## Calculated density, minimum optical phonon frequency and mean nearest-neighbour distance of crystals of space group P4_2/mnm

The table below gives the density, minimum optical phonon frequency and mean nearest-neighbour distance for 11 crystals of space group P4_2/mnm. All values were obtained from PET-OMAD-S calculations carried out in UPET 0.3.1.

| crystal | density (g/cm³) | min. optical phonon at Γ (cm⁻¹) | mean nearest-neighbour distance (Å) |
|---|---|---|---|
| SiO2 | 4.229 | 190 | 1.77 |
| GeO2 | 6.149 | 125 | 1.88 |
| GaN | 5.836 | 77 | 1.92 |
| WO2 | 10.882 | 143 | 1.97 |
| SnO2 | 6.848 | 56 | 2.07 |
| HfO2 | 9.415 | 41 | 2.08 |
| CdF2 | 5.435 | -78 | 2.22 |
| GaP | 3.947 | 31 | 2.34 |
| TiS2 | 3.280 | 54 | 2.35 |
| WS2 | 7.611 | 47 | 2.36 |
| TiSe2 | 5.229 | 26 | 2.47 |

The mean nearest-neighbour distance and the minimum optical phonon frequency are inversely correlated: where the mean nearest-neighbour distance is larger, the minimum optical phonon frequency is usually lower. Comparing WS2 and CdF2 shows a deviation from this behaviour, since WS2 combines a larger mean nearest-neighbour distance (2.36 Å against 2.22 Å) with a minimum optical phonon frequency that is higher (47 cm⁻¹ against -78 cm⁻¹).

Values of the minimum optical phonon frequency span the interval between -78 cm⁻¹, found for CdF2, and 190 cm⁻¹, found for SiO2. Separating the 5 crystals that contain oxygen from the rest gives mean values of the minimum optical phonon frequency of 111 cm⁻¹ and 26 cm⁻¹, respectively. Each step down the group in the series SiO2 190 cm⁻¹, GeO2 125 cm⁻¹, SnO2 56 cm⁻¹ is accompanied by a decrease in the minimum optical phonon frequency.

In the table of phonon frequencies, negative entries denote imaginary frequencies, which indicate that the structure is not stable in this form.